For 11 crystals that contain tellurium, the table reports the effective electron mass and band gap as calculated with LDA in GPAW. Before these calculations, a relaxation with PBE fixed the crystal structures.

```
crystal            electron mass (mₑ)  band gap (eV)
Zn5Te2Se2S (Cm)                 0.075            0.7
Al4Te2SeS (Pm)                  0.580            1.4
Ga2CdTe4 (I-4)                  0.094            0.9
Ga2HgTe4 (I-4)                  0.066            0.5
Li2GeTeO6 (R3)                  0.556            1.7
MgPbTeSe (P3m1)                 0.380            0.8
ZnHg2Te3 (C2)                   0.226            0.6
Hf4Te3SO20 (Pm)                 0.846            1.5
Zn2TeS (P-4m2)                  0.091            0.7
MgZn2CdTe3Se (Pm)               0.078            0.7
Mg3Te2S (I-4m2)                 0.195            1.8
```

No crystal here exceeds Mg3Te2S in band gap (1.8 eV), and none falls below Ga2HgTe4 (0.5 eV). Crystals with a larger effective electron mass tend to have a larger band gap as well, though not in every case. One exception involves Al4Te2SeS and Mg3Te2S. The effective electron mass of Al4Te2SeS (0.580 mₑ) exceeds that of Mg3Te2S (0.195 mₑ), while its band gap (1.4 eV) is smaller than that of Mg3Te2S (1.8 eV). Another exception appears with Zn5Te2Se2S and ZnHg2Te3. Although ZnHg2Te3 has the larger effective electron mass, 0.226 mₑ compared with 0.075 mₑ for Zn5Te2Se2S, its band gap of 0.6 eV is smaller than that of Zn5Te2Se2S, which is 0.7 eV. Among the crystals that contain zinc, 4 in number, the band gap averages 0.7 eV. Among the rest it averages 1.2 eV. As a rule, LDA yields band gaps that are smaller than measured.